The following table gives minimum direct gaps for 13 crystals that contain hafnium. The values were obtained from PBEsol calculations performed with FLEUR MaX-R8.1. The structures used here are those obtained from an earlier relaxation with PBE. The values of mean atomic mass derive from the composition, not from the calculations.

```
crystal        structure  minimum direct gap (eV)  mean atomic mass (u)
HfSnPb2O6         P4/mmm                    2.352                 80.76
BaSrHfTiO6          Pmmm                    2.410                 54.73
Sr2HfSnO6         P4/mbm                    2.648                 56.84
HfTiO4              Cmmm                    2.155                 48.39
ZrHf3O8            P-4m2                    4.295                 62.89
NaLaHf2O6          Fm-3m                    2.694                 61.49
KYHf2O6            Fm-3m                    2.560                 58.10
HfO2              P2_1/c                    4.054                 70.16
Sr2HfPbO6         P4/mmm                    0.935                 65.69
ZrHfO4             P-4m2                    4.275                 55.62
HfO2            I4_1/amd                    4.576                 70.16
HfNiSn      half-Heusler                    1.113                118.63
LaHfTaO6            P312                    4.273                 66.04
```

The minimum direct gap and the mean atomic mass of these crystals do not appear to be related in any systematic way. Averaged over the 3 crystals that contain strontium, the minimum direct gap is 1.998 eV. For the remaining crystals the mean is 3.235 eV. In terms of minimum direct gap, HfO2 (I4_1/amd) (4.576 eV) and Sr2HfPbO6 (0.935 eV) mark the two ends of the range. Calculations of this kind do not establish whether all of these crystals can be made, and some of them exist only on paper.